### Point defects in crystals that contain magnesium, calculated defect formation energy and gap between filled and empty levels

Below are defect formation energy and gap between filled and empty levels for 12 point defects in crystals that contain magnesium. These are calculated values, obtained with PBE in VASP 6.6.1.

| crystal | crystal structure | defect | defect formation energy (eV) | gap between filled and empty levels (eV) |
|---|---|---|---|---|
| MgCdS2 | P3m1 | O interstitial, cell of 37 atoms | -0.690 | 1.9 |
| MgHgF4 | Cmmm | Li interstitial, −0.8% biaxial strain in the (100) plane, cell of 25 atoms | -2.769 | 0.0 |
| MgCdSn2O6 | R3 | Mg interstitial, cell of 41 atoms | 0.321 | 0.0 |
| Mg8TeSe3S4 | P3m1 | S interstitial, cell of 49 atoms | 0.897 | 1.6 |
| MgO | rock salt | H interstitial, cell of 33 atoms | 3.786 | 1.0 |
| Mg3ZnO4 | P4/mmm | O vacancy (site 3 of 3), +1.6% biaxial strain in the (001) plane, cell of 31 atoms | 5.264 | 1.9 |
| MgZn2CdS4 | P3m1 | Cd vacancy, cell of 31 atoms | 3.661 | 0.0 |
| Mg2Zn2HgTe5 | R3m | Mg interstitial, cell of 31 atoms | 0.518 | 0.4 |
| Mg4CdS5 | R3m | S vacancy (site 3 of 5), cell of 29 atoms | 4.298 | 1.4 |
| La4MgS6O | P6_3mc | S vacancy (5-fold site), cell of 23 atoms | 3.855 | 0.9 |
| MgF2 | rutile | Mg vacancy, +1.5% biaxial strain in the (001) plane, cell of 23 atoms | 1.972 | 0.0 |
| MgAlGaO4 | R3m | Al-on-Ga antisite, cell of 28 atoms | -3.196 | 2.9 |

The defect formation energy ranges from -3.196 eV for the Al-on-Ga antisite in MgAlGaO4 to 5.264 eV for the O vacancy in Mg3ZnO4. The gap between filled and empty levels does not follow the defect formation energy in any clear way in these data. The defects are neutral. Their energies are for atoms exchanged with the pure elements.